This data set lists the surface energy, minimum direct gap, mean nearest-neighbour distance and electron affinity of 11 films that contain copper. All values were calculated with PBEsol in VASP.

```
crystal         crystal structure    film  surface energy (J/m²)  minimum direct gap (eV)  mean nearest-neighbour distance (Å)  electron affinity (eV)
CuAgO(100)                 P4_322   4.4 Å                  0.704                     0.24                                 1.90                     5.1
CuBiSeO(100)               P4/nmm   7.8 Å                  0.520                     0.50                                 2.27                     3.8
KCuS2(100)                   Cmcm  10.8 Å                  0.204                     0.51                                 2.41                     4.3
Cu2AsBr(11-20)               P3m1   7.1 Å                  0.010                     0.53                                 2.31                     4.2
MgCuO2(100)                Pmn2_1   6.6 Å                  0.936                     0.60                                 1.84                     5.2
Cu2O(111)                   Pn-3m   7.3 Å                  0.927                     0.61                                 1.83                     4.3
CuSbS2(100)                  Pnma   9.0 Å                  0.447                     0.66                                 2.33                     4.8
Cu2AgCl3(100)               I-4m2   7.5 Å                  0.026                     0.88                                 2.28                     4.3
AlCuTe2(110)                I-42d   4.2 Å                  0.364                     1.80                                 2.54                     3.7
LaCuO2(11-20)                R-3m   7.6 Å                  0.755                     2.15                                 1.91                     1.6
CuSi2N3(110)               Cmc2_1   4.7 Å                  1.566                     2.86                                 1.72                     2.8
```

In most cases, the entries with a higher surface energy are those with a smaller mean nearest-neighbour distance. One counter-example is AlCuTe2(110), whose surface energy of 0.364 J/m² is higher than the 0.010 J/m² of Cu2AsBr(11-20). Even so, its mean nearest-neighbour distance is larger, at 2.54 Å compared with 2.31 Å. Likewise, CuSbS2(100) has a higher surface energy than Cu2AgCl3(100) (0.447 J/m² versus 0.026 J/m²), whilst its mean nearest-neighbour distance is larger (2.33 Å versus 2.28 Å). The largest mean nearest-neighbour distance in the table belongs to AlCuTe2(110) (2.54 Å), and the smallest to CuSi2N3(110) (1.72 Å).